Computed net spin moment per atom, density and volume per atom: crystals of three elements

We calculated the net spin moment per atom, density and volume per atom for 8 crystals of three elements and collected the results in the table below. The method was PBEsol, and the program was VASP.

| crystal | net moment per atom (μB) | density (g/cm³) | volume per atom (Å³) |
|---|---|---|---|
| Dy2CF2 (P-3m1) | 2.000 | 8.557 | 14.6 |
| Mn3Fe3Sn2 (P-6m2) | 1.387 | 8.971 | 13.2 |
| Gd3RuO7 (Cmcm) | 2.182 | 8.054 | 12.8 |
| Ti4Fe3Co (Im-3m) | 0.090 | 6.983 | 12.4 |
| Co3NiRh (Imm2) | 1.246 | 10.083 | 11.1 |
| LaFeO3 (cubic perovskite) | 0.543 | 7.303 | 11.0 |
| CoNi2Cu3 (P3m1) | 0.374 | 9.392 | 10.8 |
| V3MoO8 (Immm) | 0.336 | 5.214 | 10.0 |

As a rule, a larger net spin moment per atom went along with a larger volume per atom in this table. The rule was a tendency, and it had exceptions. The trend did not hold for every pair. LaFeO3 had the larger net spin moment per atom (0.543 μB against 0.090 μB), yet its volume per atom (11.0 Å³) was smaller than that of Ti4Fe3Co (12.4 Å³). Looking down the volume per atom column, we found the largest value for Dy2CF2 (14.6 Å³) and the smallest for V3MoO8 (10.0 Å³).